**Crystals of the NiAs type that contain selenium compared by lattice parameter c, mean nearest-neighbour distance and density of states near the Fermi level**

None of the values in this table are measured. The lattice parameter c, mean nearest-neighbour distance and density of states near the Fermi level of these 6 crystals of the NiAs type that contain selenium come from LDA calculations carried out in VASP.

<table>
<tr><th>crystal</th><th>c (Å)</th><th>mean nearest-neighbour distance (Å)</th><th>DOS within 0.2 eV of the Fermi level (states/eV per atom)</th></tr>
<tr><td>ZrSe</td><td>7.325</td><td>2.71</td><td>0.37</td></tr>
<tr><td>HfSe</td><td>7.323</td><td>2.68</td><td>0.27</td></tr>
<tr><td>ZnSe</td><td>6.029</td><td>2.62</td><td>0.17</td></tr>
<tr><td>TiSe</td><td>6.697</td><td>2.55</td><td>0.57</td></tr>
<tr><td>NiSe</td><td>5.048</td><td>2.44</td><td>0.60</td></tr>
<tr><td>CoSe</td><td>5.054</td><td>2.40</td><td>0.88</td></tr>
</table>

- Here density of states near the Fermi level and mean nearest-neighbour distance tend to go in opposite directions: where the density of states near the Fermi level is higher, the mean nearest-neighbour distance is mostly smaller.
- ZrSe and ZnSe run against this: ZrSe has the higher density of states near the Fermi level (0.37 states/eV per atom against 0.17 states/eV per atom), yet its mean nearest-neighbour distance is larger (2.71 Å against 2.62 Å).
- The density of states near the Fermi level runs from 0.17 states/eV per atom for ZnSe up to 0.88 states/eV per atom for CoSe.
- The series TiSe 0.57 states/eV per atom, ZrSe 0.37 states/eV per atom, HfSe 0.27 states/eV per atom swaps one element for its heavier neighbour in the same group, and the density of states near the Fermi level falls throughout.